For 7 point defects in crystals that contain fluorine, we collect here the maximum shift of a host atom and outward shift of the neighbours as obtained from r2SCAN+D3(BJ)-ATM calculations carried out in the unnamed plane-wave code.

```json
[
  {"crystal": "CaF2", "crystal structure": "fluorite", "defect": "F vacancy, cell of 23 atoms", "max. shift of a host atom (Å)": 0.01, "mean outward shift of neighbours (Å)": 0.01},
  {"crystal": "BaCdPF", "crystal structure": "P4/nmm", "defect": "F vacancy, cell of 31 atoms", "max. shift of a host atom (Å)": 0.10, "mean outward shift of neighbours (Å)": 0.10},
  {"crystal": "RbCaF3", "crystal structure": "cubic perovskite", "defect": "F vacancy, cell of 39 atoms", "max. shift of a host atom (Å)": 0.12, "mean outward shift of neighbours (Å)": -0.02},
  {"crystal": "HfSF2", "crystal structure": "P4/mmm", "defect": "F vacancy, cell of 31 atoms", "max. shift of a host atom (Å)": 0.14, "mean outward shift of neighbours (Å)": -0.06},
  {"crystal": "CuGeF6", "crystal structure": "P-1", "defect": "Cu vacancy, cell of 31 atoms", "max. shift of a host atom (Å)": 0.28, "mean outward shift of neighbours (Å)": 0.06},
  {"crystal": "SrZnSbF", "crystal structure": "P4/nmm", "defect": "Sb vacancy, cell of 31 atoms", "max. shift of a host atom (Å)": 0.33, "mean outward shift of neighbours (Å)": -0.33},
  {"crystal": "Ba2CuO2F", "crystal structure": "R-3m", "defect": "Ba vacancy, cell of 41 atoms", "max. shift of a host atom (Å)": 0.36, "mean outward shift of neighbours (Å)": 0.26}
]
```

The largest maximum shift of a host atom in the table belongs to the Ba vacancy in Ba2CuO2F (0.36 Å), and the smallest to the F vacancy in CaF2 (0.01 Å). There is no evident connection here between the maximum shift of a host atom and the outward shift of the neighbours.